Change in volume per atom, gap between filled and empty levels, distance to the site's neighbours and maximum atomic spin moment of point defects in crystals that contain oxygen

Below you will find 9 point defects in crystals that contain oxygen with their change in volume per atom, gap between filled and empty levels, distance to the site's neighbours and maximum atomic spin moment, all of them computed with WC in SIESTA.

| crystal | crystal structure | defect | change in volume (%) | gap between filled and empty levels (eV) | mean distance to neighbours (Å) | max. spin moment of an atom (μB) |
|---|---|---|---|---|---|---|
| SiO2 | C2 | B-doped, cell of 24 atoms | -10.181 | 0.459 | 1.4707 | 0.4 |
| LiLaSO | P4/nmm | 12.5% Hf | -2.077 | 0.104 | 2.0522 | 0.5 |
| LuYTa2O8 | P2 | Ti-doped, cell of 24 atoms | -1.104 | 0.000 | 2.0287 | 0.1 |
| LaYNb2O8 | C2 | Ti-doped, cell of 24 atoms | -0.847 | 0.000 | 1.8725 | 0.1 |
| HfTi3O8 | Cmmm | V-doped, cell of 24 atoms | -0.755 | 0.058 | 1.9303 | 0.8 |
| Ta3VO10 | Pm | 5% N | 0.826 | 0.000 | 1.9861 | 0.8 |
| NaH3SO5 | Cc | 10% N | 1.188 | 2.058 | 1.0592 | 0.8 |
| HfTi2SiO8 | Pm | 6.25% F | 1.397 | 0.000 | 2.1771 | 0.3 |
| Ca2WMoO8 | C2 | 12.5% N | 2.537 | 0.419 | 1.8459 | 0.6 |

On the whole, the distance to the site's neighbours tends to be smaller where the gap between filled and empty levels is larger. Compare LiLaSO with 12.5% Hf and Ti-doped LaYNb2O8: the gap between filled and empty levels is larger for LiLaSO with 12.5% Hf (0.104 eV, against 0.000 eV), but the distance to the site's neighbours is larger (2.0522 Å, against 1.8725 Å).